**Crystals that contain aluminium: mean nearest-neighbour distance, Poisson's ratio and shear modulus**

Using SevenNet with SevenNet-l3i5, we calculated the mean nearest-neighbour distance, Poisson's ratio and shear modulus of 7 crystals that contain aluminium. The results are tabulated here.

| crystal | structure | mean nearest-neighbour distance (Å) | Poisson's ratio | shear modulus (GPa) |
|---|---|---|---|---|
| ScAl5N6 | R3 | 1.914 | 0.2798 | 93.0 |
| AlGa6N7 | C2/m | 2.091 | 0.3036 | 97.9 |
| Sc4AlGaN6 | Cm | 1.988 | 0.3235 | 57.8 |
| Ta3Al3C5 | P6_3/mmc | 2.090 | 0.3254 | 82.4 |
| LaYAl2O6 | P-3m1 | 1.960 | 0.3448 | 53.7 |
| Zn6Al3GaO12 | Cm | 1.952 | 0.3640 | 49.2 |
| AlGaCu | half-Heusler | 2.511 | 0.3779 | 23.9 |

A higher Poisson's ratio mostly goes with a lower shear modulus, though not in every case. For AlGa6N7 and ScAl5N6, the trend is reversed: 0.3036 against 0.2798 in Poisson's ratio, but 97.9 GPa against 93.0 GPa in shear modulus, so the shear modulus of AlGa6N7 is higher.